Below are the Poisson's ratio, mean nearest-neighbour distance, shear modulus and elastic constant C11 of 10 crystals that contain oxygen. Each value comes from a MACE-MPA-0 calculation carried out in MACE 0.3.16.

```
crystal	Poisson's ratio	mean nearest-neighbour distance (Å)	shear modulus (GPa)	C11 (GPa)
Li16Nb2P8O (R-3)	0.25	2.3567	30	89
Y3InO (Pm-3m)	0.23	2.6112	46	127
LaIn2BO6 (R32)	0.41	1.8538	18	144
LiBiO3 (R-3c)	0.29	1.9746	51	180
Li2NbAsO6 (R3)	0.32	1.9247	31	196
Ta2Zn2O7 (Fd-3m)	0.28	2.0442	72	259
NaLaHf2O6 (P4/mmm)	0.30	2.2103	79	318
BaSr2Nb3O9 (P4/mmm)	0.31	2.2082	74	319
KLaZr2O6 (Fm-3m)	0.28	2.2591	84	326
Ga3InB4O12 (R32)	0.32	1.5154	71	352
```

The Poisson's ratio and the mean nearest-neighbour distance largely run against each other: a higher Poisson's ratio usually comes with a smaller mean nearest-neighbour distance. NaLaHf2O6 and Ta2Zn2O7 provide a counterexample. The Poisson's ratio of NaLaHf2O6 is higher (0.30 against 0.28), but the mean nearest-neighbour distance of NaLaHf2O6 is larger (2.2103 Å against 2.0442 Å). BaSr2Nb3O9 and LiBiO3 likewise break the trend: BaSr2Nb3O9 has the higher Poisson's ratio (0.31 against 0.29), yet its mean nearest-neighbour distance of 2.2082 Å is larger than the 1.9746 Å found for LiBiO3. A mean Poisson's ratio of 0.33 belongs to the 3 crystals that contain lanthanum, and one of 0.29 to all the others. The Poisson's ratio ranges from 0.23 for Y3InO up to 0.41 for LaIn2BO6.